Calculations with SevenNet-l3i5 in SevenNet 0.13.0 provided the elastic constant C12 and volume per atom of the 15 crystals that contain aluminium collected in the following table.

```
crystal                C12 (GPa)  volume per atom (Å³)
AlCuPtRu2 (I4mm)           271.6                 13.49
TaAlWMo (F-43m)            225.4                 15.97
Al3NiRhRu (P4mm)           170.8                 13.20
YAlGa2O6 (R3)              150.6                 10.84
AlRu (CsCl type)           147.6                 13.57
Zn3Al2O6 (R3m)             146.7                 10.90
LaAl2BiO6 (Fm-3m)          140.5                 11.00
AlAuO2 (R-3m)              138.0                 11.19
AlCoAg (half-Heusler)      122.8                 17.35
Al3CuAg (P3m1)              80.8                 16.72
AlGaIn2S6 (P-6m2)           76.6                 21.52
Al2Mo (antifluorite)        75.7                 19.18
Th2Al (I4/mcm)              74.4                 28.18
Al2SbP (R3m)                37.5                 25.24
AlIn6Sb7 (R3)               29.6                 35.59
```

As a rule, though with some deviations, the crystals whose elastic constant C12 is higher are those whose volume per atom is smaller. A counterexample is provided by TaAlWMo and LaAl2BiO6. With an elastic constant C12 of 225.4 GPa, TaAlWMo exceeds the 140.5 GPa of LaAl2BiO6 in this respect, yet its volume per atom is larger: 15.97 Å³, as opposed to 11.00 Å³ for LaAl2BiO6. Another exception concerns AlCuPtRu2, whose elastic constant C12 of 271.6 GPa is higher than the 146.7 GPa of Zn3Al2O6, while its volume per atom of 13.49 Å³ is nonetheless larger than the 10.90 Å³ of Zn3Al2O6. Among the crystals in the table, AlCuPtRu2 has the highest elastic constant C12, at 271.6 GPa, and AlIn6Sb7 has the lowest elastic constant C12, at 29.6 GPa. Taken as a group, the 3 crystals that contain ruthenium reach a mean elastic constant C12 of 196.7 GPa. The mean for the rest of the table is 108.2 GPa.

It should be recognized that such calculations cannot determine whether every crystal listed can actually be prepared. Several are known only from theory.